**Calculated ionisation energy, band gap and electron affinity for films with (11-20) faces**

Calculations with PBE in VASP 6.6.1 were carried out for 9 films with (11-20) faces, and the resulting ionisation energy, band gap and electron affinity are collected in the table.

| crystal | crystal structure | film | ionisation energy (eV) | band gap (eV) | electron affinity (eV) |
|---|---|---|---|---|---|
| Sr2H3I(11-20) | P-3m1 | 8.5 Å | 3.9 | 2.6 | 1.324 |
| In2SbAs(11-20) | R3m | 6.8 Å | 4.7 | 0.4 | 4.357 |
| HfAl2PbO6(11-20) | P-3m1 | 5.2 Å | 4.8 | 2.0 | 2.740 |
| ZnSiN2(11-20) | P3m1 | 13.8 Å | 4.9 | 0.9 | 4.088 |
| SiGe(11-20) | wurtzite | 5.9 Å, H-capped | 5.1 | 2.2 | 2.927 |
| AlGa2As2P(11-20) | P3m1 | 6.0 Å | 5.3 | 0.4 | 4.845 |
| ZnCdO2(11-20) | P3m1 | 6.9 Å | 5.8 | 0.9 | 4.896 |
| La2ScAlO6(11-20) | R-3 | 8.4 Å | 5.8 | 3.7 | 2.164 |
| ZnGeO3(11-20) | R3c | 10.2 Å | 7.0 | 1.1 | 5.859 |

Electron affinity and band gap run roughly against each other: the crystals with a larger electron affinity mostly have a smaller band gap. Exceptions exist, such as ZnGeO3(11-20) compared with In2SbAs(11-20). The electron affinity of ZnGeO3(11-20) (5.859 eV) is larger than that of In2SbAs(11-20) (4.357 eV), but its band gap (1.1 eV) is larger than 0.4 eV.